# A look at work function, mean nearest-neighbour distance and surface energy in films with (100) faces

For 7 films with (100) faces, the work function, mean nearest-neighbour distance and surface energy shown below come from calculations with AM05, run in SIESTA.

```
crystal        crystal structure    film  work function (eV)  mean nearest-neighbour distance (Å)  surface energy (J/m²)
La2Bi(100)                I4/mmm   9.3 Å                 2.1                                 3.31                    0.9
Y2AlNi2(100)                Immm   4.1 Å                 2.9                                 2.49                    1.6
LaNi2Ge2(100)             I4/mmm   4.2 Å                 3.7                                 2.41                    1.5
ZnAl4Cu(100)                I422   6.2 Å                 4.1                                 2.51                    1.3
InNi2Sb(100)              Pmn2_1   5.7 Å                 4.3                                 2.55                    1.4
HfPtSi2(100)              Pmn2_1   4.1 Å                 4.4                                 2.49                    1.5
WO2(100)                  rutile  12.5 Å                 5.8                                 1.94                    1.7
```

La2Bi(100) tops the list for mean nearest-neighbour distance with 3.31 Å, while WO2(100) comes last with 1.94 Å. Where the mean nearest-neighbour distance is larger, the surface energy is mostly lower. Y2AlNi2(100) and LaNi2Ge2(100) go against this tendency. Y2AlNi2(100) has the larger mean nearest-neighbour distance (2.49 Å against 2.41 Å), yet its surface energy is higher than that of LaNi2Ge2(100): 1.6 J/m² compared with 1.5 J/m².